Crystals that contain phosphorus: computed minimum optical phonon frequency, density, maximum zone-centre phonon frequency without LO shift and mean nearest-neighbour distance

For 10 crystals that contain phosphorus, the minimum optical phonon frequency, density, maximum zone-centre phonon frequency without LO shift and mean nearest-neighbour distance were obtained from PET-OMat-S calculations carried out in UPET, and the results are compiled below.

<table>
<tr><th>crystal</th><th>min. optical phonon at Γ (cm⁻¹)</th><th>density (g/cm³)</th><th>max. phonon at Γ, no LO shift (cm⁻¹)</th><th>mean nearest-neighbour distance (Å)</th></tr>
<tr><td>Al2SbP (R-3m)</td><td>99.82</td><td>4.33</td><td>320.8</td><td>2.631</td></tr>
<tr><td>In4As3P (Amm2)</td><td>42.72</td><td>5.15</td><td>279.6</td><td>2.634</td></tr>
<tr><td>Ti2AlPd2P (R3m)</td><td>94.54</td><td>5.90</td><td>320.6</td><td>2.544</td></tr>
<tr><td>Al5GaAs3P3 (Cm)</td><td>63.18</td><td>3.26</td><td>417.5</td><td>2.411</td></tr>
<tr><td>B4SbAs2P (P-42m)</td><td>160.70</td><td>4.97</td><td>752.9</td><td>2.066</td></tr>
<tr><td>In4AsP3 (Amm2)</td><td>45.46</td><td>4.78</td><td>303.3</td><td>2.592</td></tr>
<tr><td>Ga2In3As2P3 (R3m)</td><td>36.75</td><td>4.75</td><td>346.9</td><td>2.488</td></tr>
<tr><td>Na6SbPTe8 (Amm2)</td><td>14.45</td><td>4.31</td><td>323.7</td><td>2.869</td></tr>
<tr><td>PdP2 (C2/c)</td><td>123.48</td><td>5.44</td><td>443.0</td><td>2.271</td></tr>
<tr><td>CsNa2P (Heusler)</td><td>72.80</td><td>3.12</td><td>138.7</td><td>3.311</td></tr>
</table>

- With 3.311 Å, the mean nearest-neighbour distance of CsNa2P is the largest in the set. The smallest mean nearest-neighbour distance, 2.066 Å, is calculated for B4SbAs2P.
- A larger mean nearest-neighbour distance is generally accompanied by a lower maximum zone-centre phonon frequency without LO shift, although the trend is not strict.
- One counterexample is found in Na6SbPTe8, whose mean nearest-neighbour distance is larger than that of In4AsP3 (2.869 Å against 2.592 Å) while its maximum zone-centre phonon frequency without LO shift is higher (323.7 cm⁻¹ against 303.3 cm⁻¹).